Crystals of space group P4/mmm and their elastic constant C13 and Young's modulus

The following table holds calculated elastic constant C13 and Young's modulus for 10 crystals of space group P4/mmm. UPET was used with PET-OMAD-S for all of them.

```
crystal       C13 (GPa)  Young's modulus (GPa)
TaNbRu6           226.5                    319
ScInN2            116.2                    288
LiMgPt6           139.5                    225
Sc2GaAg            72.6                     90
Mg2CdPCl3          37.4                     83
Li2MgSb             2.8                     68
Cd2AsH             46.0                     65
InAg6Si            96.4                     59
Cs2SnPbBrCl5        8.0                     27
Rb2PtCl4            8.0                     19
```

- Crystals with a higher elastic constant C13 mostly have a higher Young's modulus as well.
- The tendency does not hold for InAg6Si and Mg2CdPCl3. The elastic constant C13 of InAg6Si is 96.4 GPa, that of Mg2CdPCl3 is 37.4 GPa. The Young's modulus of InAg6Si is 59 GPa, that of Mg2CdPCl3 is 83 GPa, so it is lower for InAg6Si.
- Averaged over the 3 crystals that contain chlorine, the elastic constant C13 is 17.8 GPa. Averaged over the others, it is 100.0 GPa.